Calculated effective electron mass and band gap for crystals of four elements

Listed here are 6 crystals of four elements with their effective electron mass and band gap, as calculated with PBE in GPAW. The mean atomic mass in the table is not a result of the calculations. It follows directly from the formula.

\begin{tabular}{lrrrr}
\hline
crystal & structure & mean atomic mass (u) & electron mass (mₑ) & band gap (eV) \\
\hline
BaBPF10 & P-62m & 28.4 & 0.704 & 7.23 \\
ZrSi2SnO8 & Cm & 32.8 & 1.065 & 3.47 \\
Mg8TeSe3S4 & P3m1 & 42.9 & 0.233 & 1.31 \\
Hf3SiGe2O12 & P2 & 50.0 & 0.829 & 4.27 \\
MgCd2SnS4 & Pmm2 & 62.0 & 0.393 & 1.17 \\
Sr2HfPbO6 & I4/m & 65.7 & 0.400 & 2.21 \\
\hline
\end{tabular}

The largest band gap in the table belongs to BaBPF10 (7.23 eV), the smallest to MgCd2SnS4 (1.17 eV). I see a general tendency for the effective electron mass to be larger in crystals whose band gap is larger. Compare BaBPF10 and ZrSi2SnO8. Although the band gap of BaBPF10 (7.23 eV) is larger than that of ZrSi2SnO8 (3.47 eV), the effective electron mass of BaBPF10 (0.704 mₑ) is smaller than that of ZrSi2SnO8 (1.065 mₑ).